## Band gaps of crystals that contain aluminium

I run HSE06@PBE calculations in GPAW for 9 crystals that contain aluminium, and the table shows the resulting band gaps. The structures come from an earlier relaxation with PBEsol, not with the method used here. The mean atomic mass is not a calculated result. It follows from the formula alone.

```
crystal    structure  mean atomic mass (u)  band gap (eV)
Al4Sb3As        P3m1                 68.52          0.882
Al3Ga4As7         P1                 63.16          1.800
Al2GaSbP2         Cm                 51.23          1.400
Al5BAs6         Pmm2                 49.60          1.599
Al2In3BN6         Cm                 41.11          2.015
Al2BAsP2       I-4m2                 33.61          1.426
Al3InN4         C2/m                 31.47          3.049
Al2O3           Pnma                 20.39          5.249
Al3Si6N11       P4bm                 20.18          2.441
```

Of all the crystals here, Al2O3 comes out with the largest band gap (5.249 eV), while Al4Sb3As has the smallest (0.882 eV). As a rule, though not a strict one, a crystal with a higher mean atomic mass has a smaller band gap. Against this tendency, Al3Ga4As7 has a higher mean atomic mass than Al2BAsP2 (63.16 u against 33.61 u) and yet a larger band gap (1.800 eV against 1.426 eV). Al2O3 and Al3Si6N11 have nearly the same mean atomic mass, 20.39 u and 20.18 u, but their band gap differs clearly: 5.249 eV against 2.441 eV.

These calculations do not show whether all of these crystals can be made, and some of them exist only on paper.